Crystals of space group I4/mmm that contain osmium: density and lattice parameter a

This table gives density and lattice parameter a for 8 crystals of space group I4/mmm that contain osmium. Calculations done in the unnamed plane-wave code at the PBEsol level.

```
crystal   density (g/cm³)  a (Å)
Al3Os2              11.25  3.100
Al2Os                9.82  3.156
YOs2Si2             10.64  4.123
HoOs2Ge2            13.13  4.184
ThOs2Si2            13.00  4.188
ThOs2Ge2            13.96  4.259
HoOs2Sn2            12.32  4.407
HoOs2Pb2            14.23  4.416
```

For lattice parameter a, HoOs2Pb2 is at the top with 4.416 Å and Al3Os2 at the bottom with 3.100 Å. Crystals with a higher density mostly have a larger lattice parameter a too. Not without exceptions. One case that does not fit: HoOs2Ge2 against HoOs2Sn2. The density of HoOs2Ge2 is higher (13.13 g/cm³ against 12.32 g/cm³). Its lattice parameter a is smaller (4.184 Å against 4.407 Å).